## Films that contain vanadium: calculated work function and density of states near the Fermi level

For this numerical experiment the work function and density of states near the Fermi level of 8 films that contain vanadium were calculated with r2SCAN+rVV10, using VASP, and the results are collected in the following table. All calculations start from crystal structures that had been relaxed beforehand with PBE.

```
crystal	crystal structure	film	work function (eV)	DOS within 0.2 eV of the Fermi level (states/eV per atom)
TiVSi4(001)	P2/c	8.1 Å	4.2	0.578
TiVW2N2(100)	Imm2	4.2 Å	3.8	0.731
TaVH(010)	Fdd2	4.5 Å	4.5	0.745
VSi2(0001)	P6_222	12.7 Å	4.3	0.796
V3Ga(010)	Cmmm	4.2 Å	4.6	0.982
VW3Si8(010)	Immm	3.9 Å	4.6	1.002
VPt2(001)	–	13 Å, Pt at the surface	5.3	1.101
V2Cl(001)	C222	5.7 Å	4.7	2.220
```

The density of states near the Fermi level of V2Cl(001), 2.220 states/eV per atom, is the highest in the set, whereas that of TiVSi4(001), 0.578 states/eV per atom, is the lowest. The density of states near the Fermi level and the work function broadly rise together: crystals whose density of states near the Fermi level is higher usually also have a larger work function. Not all crystals follow the trend, as TiVW2N2(100) and TiVSi4(001) show. The density of states near the Fermi level is higher for TiVW2N2(100) (0.731 states/eV per atom versus 0.578 states/eV per atom), but the work function of TiVW2N2(100), 3.8 eV, is smaller than that of TiVSi4(001), 4.2 eV.